Calculated data: maximum atomic spin moment and gap between filled and empty levels of 12 point defects in crystals that contain scandium. Method: PBEsol. Program: Quantum ESPRESSO 7.5.

```
crystal	crystal structure	defect	max. spin moment of an atom (μB)	gap between filled and empty levels (eV)
Sc2AlGaN4	P3m1	N vacancy (next to 1 Al and 3 Sc), cell of 31 atoms	0.070	0.00
YScInN3	Imm2	Ba-doped, cell of 30 atoms	0.118	0.00
ScAl7N8	Cm	14.3% Hg	0.199	0.00
YScNb2O8	P2	Nb interstitial, cell of 25 atoms	0.210	0.04
ScGa2InO6	P-3m1	Cd-doped, cell of 30 atoms	0.218	0.11
ScZnInO4	R3m	Au-doped, cell of 28 atoms	0.301	0.07
Sc2Al3InN6	P31m	C-doped, cell of 36 atoms	0.317	0.10
ScAlGa2N4	P-42m	25% C	0.422	0.29
Sc3GaN4	P-43m	Sc vacancy, cell of 31 atoms	0.442	0.41
ScTaO4	Cmmm	N-doped, −3% biaxial strain in the (100) plane, cell of 24 atoms	0.469	0.41
ScInSi2O7	C2	N-doped, cell of 33 atoms	0.470	0.66
Sc2O3	P-3m1	5.56% N	0.607	0.13
```

A larger maximum atomic spin moment mostly goes with a larger gap between filled and empty levels in this table. Compare Sc2O3 with 5.56% N with the Sc vacancy in Sc3GaN4. Sc2O3 with 5.56% N has the larger maximum atomic spin moment (0.607 μB against 0.442 μB), but its gap between filled and empty levels is smaller (0.13 eV against 0.41 eV).